## Values of volume per atom, density and band gap in crystals of space group R3 that contain oxygen

For 15 crystals of space group R3 that contain oxygen, the table reports the volume per atom, density and band gap as calculated with PBEsol in Quantum ESPRESSO.

| crystal | volume per atom (Å³) | density (g/cm³) | band gap (eV) |
|---|---|---|---|
| LiTa2AuO6 | 11.413 | 9.629 | 1.579 |
| CdBiO3 | 14.399 | 8.520 | 0.783 |
| Hf2ZnGeO6 | 12.115 | 8.100 | 2.267 |
| Cd2BiSbO6 | 13.663 | 7.919 | 1.642 |
| Zn2HgO3 | 13.369 | 7.853 | 0.000 |
| LiTaNbAgO6 | 11.448 | 7.030 | 2.076 |
| ScAlGaBiO6 | 10.812 | 6.860 | 2.927 |
| YIn3O6 | 13.082 | 6.719 | 2.001 |
| ScAl2BiO6 | 10.343 | 6.485 | 2.901 |
| YAlIn2O6 | 11.952 | 6.134 | 2.372 |
| Al2GeSnO6 | 10.212 | 5.550 | 1.407 |
| Li2NbAsO6 | 10.251 | 4.499 | 2.991 |
| Mg2SiGeO6 | 9.319 | 4.371 | 4.664 |
| Mg2ZrTiO6 | 10.836 | 4.347 | 3.861 |
| VBe2BO6 | 8.733 | 3.342 | 2.993 |

No crystal here exceeds LiTa2AuO6 in density (9.629 g/cm³), and none falls below VBe2BO6 (3.342 g/cm³). The volume per atom and the density mostly rise together: a larger volume per atom usually comes with a higher density. Against the trend, the density of Zn2HgO3 is lower than that of LiTa2AuO6, 7.853 g/cm³ against 9.629 g/cm³, although its volume per atom is larger, 13.369 Å³ against 11.413 Å³. Likewise, YAlIn2O6 has a larger volume per atom than ScAlGaBiO6 (11.952 Å³ against 10.812 Å³) and still a lower density (6.134 g/cm³ against 6.860 g/cm³). To obtain the density in g/cm³, one divides the mean atomic mass in u by the volume per atom in Å³ and multiplies the result by 1.6605. With volumes per atom of 11.413 Å³ and 11.448 Å³, LiTa2AuO6 and LiTaNbAgO6 are close in volume per atom. Their densities, 9.629 g/cm³ and 7.030 g/cm³, are not. Band gaps calculated with PBEsol are usually smaller than measured ones. Such calculations do not reveal whether each of these crystals can be made. A few of them exist only on paper.